### Crystals of three elements: formation energy, mean nearest-neighbour distance and density

With CP2K 2026.2, the formation energy, mean nearest-neighbour distance and density were computed at the LDA level for 17 crystals of three elements, which are collected in the following table.

\begin{tabular}{lrrrr}
\hline
crystal & structure & formation energy (eV/atom) & mean nearest-neighbour distance (Å) & density (g/cm³) \\
\hline
Zn3Ni4Si3 & Pm & -0.403 & 2.3188 & 7.02 \\
MoTeS & P-3m1 & -0.579 & 2.5041 & 6.85 \\
Fe3NiP4 & Pm & -0.697 & 2.1785 & 6.65 \\
Cd3HgSe4 & R3m & -0.446 & 2.6181 & 6.40 \\
HgSnSe2 & P-4m2 & -0.071 & 2.7044 & 6.20 \\
GaCuI4 & C2/m & -0.625 & 2.7719 & 5.95 \\
MgPbSe2 & R3m & -0.731 & 2.6364 & 5.84 \\
GaIn2Sb3 & Imm2 & -0.118 & 2.6844 & 5.81 \\
Cd2AsI & P3m1 & -0.307 & 2.6463 & 5.54 \\
In4Se3S & Cm & -0.528 & 2.5838 & 5.52 \\
ScInN2 & R3m & -1.098 & 2.0870 & 5.37 \\
Si5Ge6Sn & Pmm2 & 0.045 & 2.3873 & 4.46 \\
Zn3Br4F2 & I4/mmm & -1.426 & 2.2105 & 4.44 \\
VSnS4 & C2/m & -0.696 & 2.3764 & 4.43 \\
Sc2BN3 & P3m1 & -1.280 & 1.8120 & 3.53 \\
Al8AsP7 & R3m & -0.618 & 2.3544 & 2.60 \\
TiGeO4 & F-43m & -2.502 & 1.7226 & 2.34 \\
\hline
\end{tabular}

In general, a higher formation energy goes with a larger mean nearest-neighbour distance in this table, although the relation does not hold for every pair. One deviation is found for Si5Ge6Sn and GaCuI4. The formation energy is 0.045 eV/atom for Si5Ge6Sn and -0.625 eV/atom for GaCuI4, while the mean nearest-neighbour distance is 2.3873 Å and 2.7719 Å, so the mean nearest-neighbour distance of Si5Ge6Sn is smaller despite its higher formation energy. The largest mean nearest-neighbour distance in the table is found for GaCuI4 (2.7719 Å), the smallest for TiGeO4 (1.7226 Å).